The entries of the following table give the minimum direct gap, ionisation energy and electron affinity of 7 sheets that contain molybdenum, as computed with SCAN in VASP. The crystal structures were not relaxed with the method used for the properties but, in a preceding step, with PBEsol.

```
crystal,minimum direct gap (eV),ionisation energy (eV),electron affinity (eV)
W2MoTe6,1.265,4.8,3.57
WMoTe4,1.281,4.9,3.59
W2MoSe6,1.706,5.3,3.63
WMoSe4,1.664,5.4,3.71
W2MoS6,1.951,6.0,4.03
WMoS4,1.914,6.0,4.10
W2MoO6,1.895,6.7,5.45
```

The minimum direct gap and the ionisation energy broadly rise together. Where the minimum direct gap is larger, the ionisation energy is usually higher too. Comparing W2MoS6 with W2MoO6 shows a departure from the tendency: W2MoS6 has the larger minimum direct gap (1.951 eV versus 1.895 eV) but the lower ionisation energy (6.0 eV versus 6.7 eV).